# Density and mean nearest-neighbour distance of crystals that contain titanium

The table gives calculated density and mean nearest-neighbour distance for 17 crystals that contain titanium. The calculations were done in UPET at the PET-MAD-S 1.6 level. Only the mean atomic mass is not a calculated result here. It follows from the formula alone. Calculations like these do not tell us whether all of these crystals can actually be made, and some of them exist only on paper.

```
crystal             structure  density (g/cm³)  mean atomic mass (u)  mean nearest-neighbour distance (Å)
TiS2                   Pca2_1             3.57                 37.33                                2.369
TiMoSi4                P2_1/m             5.09                 42.69                                2.474
HfTiPb2O6                I4mm             9.15                 73.68                                2.051
TiBiO3       cubic perovskite             8.39                 60.97                                2.124
BaCaTi2O6                Amm2             5.01                 36.91                                2.024
Ti2NbVSi4                Pmmm             5.10                 43.99                                2.555
HfTiPb2O6                Pmm2             9.00                 73.68                                2.036
K2TiF6                  P-3m1             3.09                 26.67                                2.074
Cs2TiAg2Se4          P4_2/mcm             5.10                 93.92                                2.764
HfTi2NbSi4               Pmmm             6.39                 59.93                                2.603
NaTiCuN2                P-4m2             3.82                 32.48                                2.124
Hf2Ti3N5                 C2/m             9.05                 57.06                                2.143
TiTa2AlC2                P3m1             9.81                 76.80                                2.273
Ti3InC                  Pm-3m             5.94                 54.09                                2.289
Hf3TiO8                  Pmm2             9.04                 59.28                                1.986
Ti3Si3N8                   Pm             3.38                 24.28                                1.784
TiSe                     Pnma             6.01                 63.42                                2.538
```

The highest density we found belongs to TiTa2AlC2, at 9.81 g/cm³. The lowest belongs to K2TiF6, at 3.09 g/cm³. When we compare the density with the mean atomic mass, we see that a higher density usually comes with a higher mean atomic mass. This does not hold for Hf2Ti3N5 and Cs2TiAg2Se4, though: the density of Hf2Ti3N5 is higher (9.05 g/cm³ compared with 5.10 g/cm³), yet its mean atomic mass is lower than that of Cs2TiAg2Se4 (57.06 u compared with 93.92 u). Density is the mean atomic mass over the volume per atom. For Cs2TiAg2Se4 the atoms are heavier than for Hf2Ti3N5, but they also take up more room (30.6 Å³ against 10.5 Å³), and this is why Cs2TiAg2Se4 ends up less dense. TiMoSi4 (5.09 g/cm³) and Cs2TiAg2Se4 (5.10 g/cm³) hardly differ in density. Their mean atomic masses, however, are 42.69 u and 93.92 u. On average, the density is 8.53 g/cm³ for the 5 crystals that contain hafnium and 5.36 g/cm³ for the rest.